Shear modulus and Debye temperature of crystals that contain strontium, calculated values

Using VASP at the PBEsol level, I obtained the shear modulus and Debye temperature of 10 crystals that contain strontium, as listed below. I did not calculate the mean atomic mass. It is fixed by the chemical formula alone.

| crystal | structure | shear modulus (GPa) | elastic Debye temperature (K) | mean atomic mass (u) |
|---|---|---|---|---|
| BaSrBiCl | P4/mmm | 15.97 | 173.0 | 117.3 |
| SrCuN | P6_3/mmc | 49.94 | 384.2 | 55.1 |
| SrPd | Cmcm | 20.69 | 205.3 | 97.0 |
| Ba3SrLi4P4 | C2/m | 32.35 | 334.4 | 54.3 |
| SrTiO3 | P4/mbm | 117.29 | 691.2 | 36.7 |
| Sr3CaSe4 | Pm-3m | 30.25 | 280.3 | 77.4 |
| Sr3CaZn2N4 | Amm2 | 38.72 | 370.4 | 49.0 |
| Sr2TaAlO6 | P4/mmm | 118.49 | 609.1 | 47.9 |
| NaSr2AuO4 | P4/mmm | 49.73 | 374.2 | 57.4 |
| SrAlSiH | P3m1 | 43.29 | 454.3 | 35.9 |

The Debye temperature is highest for SrTiO3, with 691.2 K, and lowest for BaSrBiCl, with 173.0 K. Crystals with a higher shear modulus mostly have a higher Debye temperature as well. One counterexample is SrCuN compared with SrAlSiH. Its shear modulus is higher (49.94 GPa versus 43.29 GPa), while its Debye temperature is lower (384.2 K versus 454.3 K). I average the Debye temperature separately: 558.2 K for the 3 crystals that contain oxygen, and 314.6 K for the rest.